# Calculated defect formation energy and gap between filled and empty levels for point defects in crystals that contain sulfur

I calculated the defect formation energy and gap between filled and empty levels of 10 point defects in crystals that contain sulfur with r2SCAN+rVV10, using VASP, and the table lists the results.

| crystal | crystal structure | defect | defect formation energy (eV) | gap between filled and empty levels (eV) |
|---|---|---|---|---|
| Mo4TeSe5S2 | P3m1 | S-on-Se antisite (site 2 of 5), cell of 36 atoms | -0.5 | 0.1 |
| GeSb2S4 | R3m | Ge-on-Sb antisite (site 1 of 2), cell of 28 atoms | 0.0 | 0.0 |
| PtSn2Se3S3 | Cm | Se vacancy (site 1 of 3), cell of 35 atoms | 1.9 | 0.6 |
| PdSeS | Pca2_1 | S vacancy, cell of 23 atoms | 2.1 | 0.0 |
| Ge2Sn2Se3S | Pm | Se vacancy (site 3 of 6), cell of 31 atoms | 2.6 | 0.3 |
| WMoTe3S | P3m1 | S vacancy, cell of 23 atoms | 3.7 | 0.0 |
| W4Se7S | Pm | W vacancy (site 2 of 4), cell of 23 atoms | 4.9 | 0.2 |
| CrSBr | Pmmn | Cr vacancy, cell of 35 atoms | 5.0 | 0.2 |
| ZrSnS4 | P2/m | Zr vacancy, cell of 23 atoms | 7.8 | 0.0 |
| MoS2 | P6_3/mmc | Mo-on-S antisite, cell of 24 atoms | 8.2 | 0.2 |

The highest defect formation energy in the table belongs to the Mo-on-S antisite in MoS2 (8.2 eV), the lowest to the S-on-Se antisite in Mo4TeSe5S2 (-0.5 eV). Between defect formation energy and gap between filled and empty levels there is no evident link in these data. Each defect is neutral, and its energy is given for exchange of atoms with the pure elements.